Calculated volume per atom, band gap and lattice parameter c for crystals of space group Cmc2_1

The table lists the volume per atom, band gap and lattice parameter c of 7 crystals of space group Cmc2_1, all calculated with PBEsol+D3 in SIESTA.

```
crystal	volume per atom (Å³)	band gap (eV)	c (Å)
Si2N2O	11.7	5.30	4.8327
AlIn2N3	13.6	0.75	5.5107
Cs2PbO3	21.5	1.51	6.0532
Na2SiO3	12.6	4.03	4.7703
Zn2CdO3	13.0	0.36	5.2906
CsKS3	27.9	1.28	7.4065
Mg2CdS3	23.2	2.68	6.5178
```

Of the crystals in the table, CsKS3 has the largest volume per atom, at 27.9 Å³, and Si2N2O the smallest, at 11.7 Å³. The volume per atom and the lattice parameter c broadly go together: crystals whose volume per atom is larger mostly have a larger lattice parameter c. The tendency fails for Na2SiO3 relative to Si2N2O: the volume per atom is larger for Na2SiO3 (12.6 Å³, as against 11.7 Å³), whereas the lattice parameter c is smaller (4.7703 Å, as against 4.8327 Å). Dividing the table by whether the crystals contain oxygen gives a mean volume per atom of 14.7 Å³ for the 4 that do and 21.6 Å³ for those that do not.